# Calculated density and band gap of crystals of three elements

We calculated the density and band gap of 6 crystals of three elements with rVV10 in the unnamed plane-wave code. The results are collected in the table. Unlike the other columns, the mean atomic mass requires no calculation beyond the formula.

```
crystal,structure,density (g/cm³),mean atomic mass (u),band gap (eV)
TaNbS4,P2/m,5.6,67,0.00
WSn3Te8,P-6m2,6.9,130,0.00
Bi3SbTe6,Pm,7.0,151,0.17
ZrHfS4,P-3m1,4.8,66,0.81
Ag2TeO3,Pma2,6.7,65,1.51
Te3H8C16,P2_12_12_1,2.7,22,1.69
```

As a tendency, the mean atomic mass is lower for the crystals with a larger band gap. The tendency fails for Bi3SbTe6 and TaNbS4. Although Bi3SbTe6 has the larger band gap, 0.17 eV against 0.00 eV, its mean atomic mass of 151 u is higher than the 67 u of TaNbS4.